**Calculated mean nearest-neighbour distance and minimum direct gap for films that contain caesium**

VASP 6.6.1 was used with r2SCAN to calculate mean nearest-neighbour distance and minimum direct gap. The calculations cover 7 films that contain caesium. The table below gives the results.

```
crystal	crystal structure	film	mean nearest-neighbour distance (Å)	minimum direct gap (eV)
CsI(001)	rock salt	11.7 Å	3.8710	4.532
CsCl(110)	CsCl type	8.4 Å	3.5547	5.057
Cs2PtBr6(110)	Fm-3m	11.7 Å	2.7685	1.584
CsKF2(110)	P4/mmm	8.6 Å	2.7383	5.170
CsGeCl3(11-20)	R3m	3.9 Å	2.5728	3.932
Cs2PtF6(110)	Fm-3m	12.7 Å	2.2092	2.910
CsReO4(001)	I4_1/amd	14.7 Å	1.9640	4.540
```

Knowing the mean nearest-neighbour distance of a crystal in this table says little about its minimum direct gap. The minimum direct gap is largest for CsKF2(110) (5.170 eV) and smallest for Cs2PtBr6(110) (1.584 eV). For Cs2PtBr6(110) the mean nearest-neighbour distance is 2.7685 Å, and for CsKF2(110) it is 2.7383 Å. These are close. The minimum direct gap is 1.584 eV and 5.170 eV, which is a clear difference.